This table contains 12 point defects in crystals that contain selenium and their defect formation energy and maximum shift of a host atom, each calculated with PBEsol in CP2K.

```
crystal,crystal structure,defect,defect formation energy (eV),max. shift of a host atom (Å)
Cd3TeSeS,P3m1,"Se interstitial, cell of 25 atoms",1.37,1.30
In2SeS,Pmn2_1,"Se-on-In antisite (next to 1 In and 3 S), cell of 32 atoms",2.28,0.47
GeSn2Te2Se,P3m1,"Ge vacancy, cell of 23 atoms",0.61,0.39
PbSe,I4/mmm,"Li interstitial, +1% biaxial strain in the (001) plane, cell of 33 atoms",-0.51,0.31
SnPb5Se2S4,Cmmm,"S-on-Pb antisite (site 3 of 3), cell of 24 atoms",2.92,0.25
FeSe2,Pnnm,"Se-on-Fe antisite, cell of 24 atoms",4.57,0.24
Ag4TeSe,Pc,"Se-on-Te antisite, cell of 24 atoms",-0.01,0.19
ZnCd5Se5S,Pm,"Zn-on-Cd antisite (site 5 of 5), cell of 24 atoms",-0.16,0.17
ZrHfSe4,I-4m2,"Hf vacancy, cell of 29 atoms",5.66,0.16
Cd2SeS,P3m1,"Se-on-S antisite (site 2 of 2), cell of 32 atoms",0.19,0.09
Pb4Se3S,Pmmm,"S-on-Se antisite (site 1 of 2), cell of 32 atoms",-0.09,0.05
SnSe,rock salt,"Sn-on-Se antisite, cell of 32 atoms",0.85,0.04
```

Within this set, the maximum shift of a host atom does not follow the defect formation energy in any clear way. The largest maximum shift of a host atom in the table belongs to the Se interstitial in Cd3TeSeS, at 1.30 Å. The smallest maximum shift of a host atom belongs to the Sn-on-Se antisite in SnSe, at 0.04 Å. The 3 crystals that contain tellurium have a mean maximum shift of a host atom of 0.63 Å, the others one of 0.20 Å.

Only neutral defects are treated, and atoms removed or added are taken from or given to the pure elements.